For 9 crystals that contain indium, the table gives the formation energy, volume per atom and minimum direct gap as calculated with PBEsol in VASP. The column of mean atomic mass needs no calculation. We read it off the formula.

| crystal | formation energy (eV/atom) | volume per atom (Å³) | mean atomic mass (u) | minimum direct gap (eV) |
|---|---|---|---|---|
| InSbSe3 (Cc) | -0.31 | 27.4 | 94.70 | 1.0 |
| Al2InSbAs2 (P3m1) | -0.24 | 26.7 | 73.40 | 0.3 |
| Ga3In5S8 (C2) | -0.45 | 23.0 | 64.98 | 1.0 |
| LaInO3 (cubic perovskite) | -2.30 | 14.0 | 60.35 | 2.3 |
| AlIn2N3 (R3) | -0.46 | 13.7 | 49.77 | 0.6 |
| Y2Sc2InN5 (I4mm) | -1.49 | 12.8 | 45.26 | 0.2 |
| YSc2InN4 (P2/m) | -1.43 | 12.3 | 43.71 | 0.7 |
| In5B3N8 (Cmm2) | -0.03 | 11.2 | 44.91 | 0.4 |
| AlGaIn2N4 (Cmmm) | -0.15 | 11.1 | 47.80 | 0.7 |

Crystals with a larger volume per atom mostly have a higher mean atomic mass as well. The tendency fails for YSc2InN4 against AlGaIn2N4: the volume per atom of YSc2InN4 is larger (12.3 Å³ versus 11.1 Å³), and still its mean atomic mass is lower (43.71 u versus 47.80 u).

Of all entries, InSbSe3 shows the largest volume per atom (27.4 Å³), while AlGaIn2N4 shows the smallest volume per atom (11.1 Å³). If we take the 5 crystals that contain nitrogen, their volume per atom averages 12.2 Å³. The rest average 22.8 Å³.